SIESTA calculations with vdW-DF-C09 give the volume per atom and density listed here for 10 crystals of two elements. Mean atomic masses come from the formulas, not from the calculations.

```
crystal             volume per atom (Å³)  density (g/cm³)  mean atomic mass (u)
LiCl (rock salt)                    16.6            2.119                 21.20
SrB6 (Pm-3m)                        10.7            3.396                 21.78
TiCl3 (P-31m)                       21.8            2.933                 38.55
CrCl3 (R-3)                         20.9            3.149                 39.59
MnCl2 (R-3m)                        21.6            3.224                 41.95
Al2Rh (P4/mmm)                      17.0            5.119                 52.29
MoS2 (R3m)                          17.3            5.112                 53.36
Mo3N2 (R3m)                         11.1            9.433                 63.17
ZrRh (CsCl type)                    17.3            9.303                 97.07
ScIr3 (Cu3Au type)                  14.8           17.428                155.40
```

The density is highest for ScIr3, at 17.428 g/cm³, and lowest for LiCl, at 2.119 g/cm³. A higher density is mostly found in crystals whose mean atomic mass is higher. Compare CrCl3 and SrB6: the mean atomic mass is higher for CrCl3 (39.59 u, against 21.78 u), but the density is lower (3.149 g/cm³, against 3.396 g/cm³). CrCl3 has the heavier atoms, yet it is the less dense of the two. Its atoms take up more room, 20.9 Å³ per atom against 10.7 Å³ for SrB6, and this accounts for the difference. The 4 crystals that contain chlorine have a mean density of 2.856 g/cm³, the others one of 8.299 g/cm³.